The values of birefringence, elastic constant C44 and minimum direct gap below were calculated, not measured. They cover 6 crystals that contain zinc and were obtained with PBE in VASP. The mean atomic mass comes directly from the formula, not from the calculations.

```
crystal     structure  mean atomic mass (u)  birefringence, extraordinary less ordinary index  C44 (GPa)  minimum direct gap (eV)
MgZnSi2O6          R3                 24.18                                            0.0027         58                    4.464
MgZnSiGeO6         R3                 28.64                                           -0.0494         47                    3.439
ZnAl4CdO8       F-43m                 29.55                                            0.0000        110                    3.110
MgZnGe2O6          R3                 33.09                                           -0.0695         49                    2.833
ZnS            P6_3mc                 48.72                                            0.0103         28                    2.045
ZnCd3Se4        P-43m                 89.81                                            0.0000         25                    0.596
```

For the elastic constant C44, ZnCd3Se4 marks the low end of the table and ZnAl4CdO8 the high end. Where the minimum direct gap is larger, the elastic constant C44 is usually higher too. The tendency does not hold for MgZnSi2O6 and ZnAl4CdO8. MgZnSi2O6 has a larger minimum direct gap (4.464 eV vs. 3.110 eV). Its elastic constant C44 is nonetheless lower (58 GPa vs. 110 GPa). The calculations say nothing about whether each crystal can be made. Some are only known on paper.